For 14 crystals that contain tantalum, the formation energy and Debye temperature given below were calculated with PET-MAD-S 1.6 using UPET.

```
crystal       structure  formation energy (eV/atom)  elastic Debye temperature (K)
Ta2SiGe2PbC2         P2                        0.40                            221
Ta3Mo             Fm-3m                       -0.07                            246
Ta2Mo              Fmmm                       -0.06                            254
TaW                Imma                       -0.08                            258
TaVW2              Pmmm                       -0.10                            302
TaCu5            P6_322                        0.16                            334
Ta4Cu3           P6/mmm                        0.02                            362
Ta3Nb3C2N            P3                       -0.79                            409
TaAlRu2          P4/mmm                       -0.74                            434
Zr3Ta5Si8            Pm                       -0.67                            449
HfTa3C4            Pmmm                       -0.84                            471
Ta3WC4             R-3m                       -0.49                            472
Ta2Nb3C5           R-3m                       -0.71                            518
TaNbW2Si6Ge2         Pc                       -0.27                            538
```

In most cases the Debye temperature is lower where the formation energy is higher. TaNbW2Si6Ge2 departs from this: its formation energy is higher than that of Ta3Nb3C2N (-0.27 eV/atom against -0.79 eV/atom), yet its Debye temperature is higher (538 K against 409 K).

HfTa3C4 has the lowest formation energy (-0.84 eV/atom), and Ta2SiGe2PbC2 the highest (0.40 eV/atom). For the 3 crystals that contain niobium, the mean formation energy is -0.59 eV/atom, against -0.22 eV/atom for the others.

Such calculations leave open whether every one of these crystals can be made, and some are known only on paper.